# Crystals of three elements: formation energy and mean nearest-neighbour distance

In the following table, 12 crystals of three elements are compared by their formation energy and mean nearest-neighbour distance. These values come from calculations with SevenNet-l3i5 in SevenNet. The column with the mean atomic mass follows from the formula alone and is not a calculated result.

| crystal | structure | formation energy (eV/atom) | mean atomic mass (u) | mean nearest-neighbour distance (Å) |
|---|---|---|---|---|
| Ta2WN3 | R32 | -0.80 | 97.96 | 2.2049 |
| Ti2RuMo | P4/mmm | -0.53 | 73.19 | 2.6794 |
| ZnAg2Ge | Heusler | 0.11 | 88.44 | 2.8466 |
| TiCo4Mo | P-6m2 | -0.22 | 63.26 | 2.4560 |
| MgZn4S5 | R3m | -0.93 | 44.61 | 2.3659 |
| TiGeN2 | R-3m | -0.37 | 37.13 | 2.1646 |
| CsAlS2 | C2/c | -1.36 | 56.00 | 2.6324 |
| Mg6SiO8 | P6_3mc | -2.13 | 20.13 | 1.8411 |
| CaCd2S3 | Cmmm | -0.83 | 60.18 | 2.6130 |
| RbLiSe | half-Heusler | -0.87 | 57.13 | 3.1911 |
| NiIrSi | half-Heusler | 0.00 | 93.00 | 2.3805 |
| TaNbC2 | Pmma | -0.49 | 74.47 | 2.2452 |

In this table, there is no clear relation between the mean atomic mass and the mean nearest-neighbour distance. RbLiSe has the largest mean nearest-neighbour distance in the table (3.1911 Å), while the smallest mean nearest-neighbour distance belongs to Mg6SiO8 (1.8411 Å).